**A comparison of mean nearest-neighbour distance and surface energy across films that contain germanium**

This table summarizes calculated values of mean nearest-neighbour distance and surface energy for 8 films that contain germanium. Each value comes from PET-MAD-S 1.6, as implemented in UPET.

| crystal | crystal structure | film | mean nearest-neighbour distance (Å) | surface energy (J/m²) |
|---|---|---|---|---|
| MoGe(10-10) | P6/mmm | 10.9 Å | 2.595 | 2.225 |
| BeGeAs2(11-20) | R3m | 3.8 Å | 2.242 | 0.678 |
| Hf3Ge2(100) | P4/mbm | 3.6 Å | 2.738 | 2.324 |
| LiSiGe(11-20) | R3m | 11.6 Å | 2.469 | 1.068 |
| ZrHfSiGe(100) | Pmn2_1 | 7.6 Å | 2.589 | 1.789 |
| PdGe(001) | Pnma | 12.7 Å | 2.494 | 1.211 |
| ScAgGe(10-10) | P-62m | 3.9 Å | 2.660 | 1.381 |
| WGe2(110) | I4/mmm | 11.7 Å | 2.603 | 1.496 |

The surface energy ranges from 0.678 J/m² for BeGeAs2(11-20) to 2.324 J/m² for Hf3Ge2(100). In most cases, a crystal with a higher surface energy than another also has a larger mean nearest-neighbour distance. Not every pair follows this pattern. Although MoGe(10-10) has a higher surface energy than ScAgGe(10-10), 2.225 J/m² versus 1.381 J/m², its mean nearest-neighbour distance of 2.595 Å is smaller than that of ScAgGe(10-10), which is 2.660 Å.